Worked example: density, Young's modulus and mean nearest-neighbour distance of crystals of three elements

Consider the following 16 crystals of three elements. Their density, Young's modulus and mean nearest-neighbour distance were calculated using CP2K at the LDA level, and the results are given in the table.

```
crystal   structure  density (g/cm³)  Young's modulus (GPa)  mean nearest-neighbour distance (Å)
Al2GaP3       I-4m2             3.01                 129.40                                2.346
Al3As2P       I-4m2             3.37                 113.34                                2.400
Ga3SbP2        P3m1             4.88                 105.98                                2.380
SiGe2Sn        Pmm2             5.09                 112.96                                2.457
AlGa2N3       I-4m2             5.31                 289.73                                1.908
CsSnAs       P6_3mc             5.39                  45.62                                2.958
ScSbSe3         R3m             5.58                  67.59                                2.690
Ti2SiGe        C2/m             5.62                 162.63                                2.569
GaIn2Sb3      I-4m2             5.80                  63.71                                2.721
InBSb2        P-4m2             6.17                  82.54                                2.448
AgSbI4         P3m1             6.25                  20.76                                3.022
GeSn5C6        P31m             7.03                 276.20                                2.063
Hg4Te3S       P-43m             8.03                  32.13                                2.655
Cr3InN        Pm-3m             8.35                 340.63                                2.080
CdBiO3           R3             8.66                  99.19                                2.177
CuPbO2         P4mm             8.80                  77.55                                2.031
```

The Young's modulus is highest for Cr3InN (340.63 GPa) and lowest for AgSbI4 (20.76 GPa). The mean nearest-neighbour distance and the Young's modulus broadly move in opposite directions: the crystals with a larger mean nearest-neighbour distance are, for the most part, those with a lower Young's modulus. Compare Ti2SiGe with CuPbO2. The mean nearest-neighbour distance of Ti2SiGe is larger (2.569 Å against 2.031 Å), while its Young's modulus is higher (162.63 GPa against 77.55 GPa). Taking the 5 crystals that contain antimony on their own, we find a mean Young's modulus of 68.12 GPa. For the remainder the mean is 152.67 GPa.